The table lists the formation energy and band gap of 19 crystals of space group P-4m2, calculated with LDA in CP2K. With LDA, calculated band gaps generally fall below the measured values.

```
crystal,formation energy (eV/atom),band gap (eV)
SnPb2C,0.952,0.000
HgPbSe2,-0.159,0.000
Si5C3,0.051,0.000
InAgS2,-0.509,0.000
HgCdSe2,-0.361,0.000
SiSn2C,0.714,0.000
AlInSb2N4,0.094,0.000
AlGa2Sb4As,0.032,0.000
Rb2Ge2Br3Cl3,-1.429,0.160
Cs2Ge2Br3Cl3,-1.493,0.247
HgPbS2,-0.251,0.323
In6AsP5,-0.214,0.329
GaInN2,-0.453,0.390
CsKMgTe2,-0.713,1.141
Al2Ga4As3P3,-0.432,1.184
Ga6AsP5,-0.407,1.338
GeSiC2,0.066,1.541
Mg4Te3Se,-0.896,2.009
GeSnC14,0.973,2.083
```

The lowest formation energy in the table is that of Cs2Ge2Br3Cl3 (−1.493 eV/atom), and the highest formation energy is that of GeSnC14 (0.973 eV/atom). In this set, formation energy and band gap do not appear to be related in any clear way. For the 3 crystals that contain tin, the formation energy averages 0.880 eV/atom. The other crystals average −0.442 eV/atom.